Crystals that contain selenium, calculated minimum direct gaps

The table below lists the minimum direct gaps of 6 crystals that contain selenium, calculated with RPBE+D3(BJ) in PySCF 2.15.1. We did not relax the structures with the same method: that step was done with PBE+D3(BJ). The mean atomic mass is listed for reference and follows from the formula, not from any calculation.

```
crystal	minimum direct gap (eV)	mean atomic mass (u)
GaInSe2 (P6_3mc)	0.5	86
Sb2Se3 (Pnma)	0.8	96
Sb2Te2Se (R3m)	0.2	116
Sn3Se4S2 (R3)	0.9	82
Ga4SeS3 (P3m1)	1.4	57
InBiSe3 (R3m)	0.8	112
```

The minimum direct gap ranges from 0.2 eV for Sb2Te2Se to 1.4 eV for Ga4SeS3. As a rule, the minimum direct gap tends to be smaller where the mean atomic mass is higher. Against the tendency, the minimum direct gap of InBiSe3 is larger than that of GaInSe2 (0.8 eV against 0.5 eV), even though InBiSe3 has the higher mean atomic mass (112 u against 86 u).